## The change in volume per atom and distance to the site's neighbours of point defects in crystals that contain indium

For 16 point defects in crystals that contain indium, the change in volume per atom and distance to the site's neighbours were calculated with GFN1-xTB using tblite, and the results are gathered in the following table.

```
crystal	crystal structure	defect	change in volume (%)	mean distance to neighbours (Å)
InP	Imm2	Sn-doped, −1.2% biaxial strain in the (110) plane, cell of 32 atoms	1.4	2.751
AlInP2	Cm	11.1% Zn	0.0	2.574
GaIn2As3	P3m1	16.7% Ge	1.0	2.526
Al2Ga2InAs5	R3m	25% Si	-0.8	2.371
Ga3InAs4	Amm2	Sn-doped, cell of 32 atoms	-0.2	2.667
In2AsP	P-4m2	C-doped, cell of 32 atoms	-3.1	2.265
In4As3P	Amm2	12.5% Pb	2.8	2.710
Al2GaInP4	Pm	Hg-doped, cell of 32 atoms	0.0	2.596
In3AsP2	P3m1	16.7% Zn	-1.0	2.554
Al3InP4	P-4m2	Pb-doped, cell of 32 atoms	1.4	2.686
Al2InAsP2	Cm	12.5% Se	2.2	2.593
In4AsP3	Cm	Sn-doped, cell of 32 atoms	-0.8	2.559
In4SbAs3	P-43m	Sn-doped, cell of 32 atoms	0.3	2.771
Al2In5AsP6	Imm2	10% Sn	-0.4	2.539
Al2GaIn2P5	R3m	Ge-doped, cell of 40 atoms	-0.6	2.396
InMo6Se8	R-3	B-doped, cell of 30 atoms	-1.5	2.253
```

In most cases, a crystal whose change in volume per atom is larger than that of another also has the larger distance to the site's neighbours of the two, though some pairs depart from this pattern. An exception can be seen in GaIn2As3 with 16.7% Ge compared with Sn-doped Ga3InAs4, since GaIn2As3 with 16.7% Ge has a larger change in volume per atom (1.0 % as opposed to -0.2 %) but a smaller distance to the site's neighbours (2.526 Å as opposed to 2.667 Å). Within this set, In4As3P with 12.5% Pb has the largest change in volume per atom, at 2.8 %, whereas C-doped In2AsP has the smallest change in volume per atom, at -3.1 %.